Computed values for films with (001) faces: minimum direct gap and ionisation energy

Each row of the table is one of 7 films with (001) faces. The minimum direct gap and ionisation energy are given for each. The calculations used PBE and were run in GPAW 26.7.0. The crystal structures were relaxed beforehand, with PBEsol.

| crystal | crystal structure | film | minimum direct gap (eV) | ionisation energy (eV) |
|---|---|---|---|---|
| YGaO3(001) | C2/m | 12.0 Å | 1.91 | 6.5 |
| SiGeO4(001) | P2_1 | 14.1 Å | 2.96 | 8.1 |
| TiGe2O6(001) | C2 | 11.6 Å | 3.54 | 8.3 |
| Li2CO3(001) | C2/c | 5.6 Å | 5.07 | 6.0 |
| TiO2(001) | Pbcn | 12.2 Å | 2.49 | 6.9 |
| KCl(001) | rock salt | 9.4 Å | 4.93 | 6.1 |
| BaO(001) | rock salt | 16.8 Å | 2.20 | 3.1 |

Which crystal has the largest minimum direct gap? It is Li2CO3(001), at 5.07 eV. The smallest belongs to YGaO3(001), at 1.91 eV. Look at the minimum direct gap and ionisation energy columns side by side. No clear trend appears in this set.